**Density and volume per atom in a set of crystals that contain niobium**

For this part of the report we calculated the density and volume per atom of 7 crystals that contain niobium using PBE in CP2K, and the results are collected in the table.

```
crystal,structure,density (g/cm³),volume per atom (Å³)
Nb3Al2Mo3,R32,7.79,16.524
Nb4AsP3,C2,6.80,16.464
ZrTi2NbSi6Ge2,C222,5.30,15.507
Sr2NbGaO6,P4/mmm,5.54,13.002
LaNbO4,P-4m2,6.33,12.943
ScNbO4,Cmmm,4.61,12.126
LiNbO3,R-3c,4.46,11.014
```

Of all the crystals in the table, Nb3Al2Mo3 has the highest density (7.79 g/cm³) and LiNbO3 the lowest (4.46 g/cm³). Crystals with a larger volume per atom mostly also have a higher density. ZrTi2NbSi6Ge2 and LaNbO4 depart from this pattern. The volume per atom is larger for ZrTi2NbSi6Ge2 (15.507 Å³) than for LaNbO4 (12.943 Å³), yet the density of ZrTi2NbSi6Ge2, at 5.30 g/cm³, is lower than the 6.33 g/cm³ found for LaNbO4. We use the relation that density equals mean atomic mass over volume per atom. If the mass is in u and the volume in Å³, the factor 1.6605 turns the result into g/cm³. We split the table into the 4 crystals that contain oxygen and the others. The mean density is 5.24 g/cm³ for the first group and 6.63 g/cm³ for the second.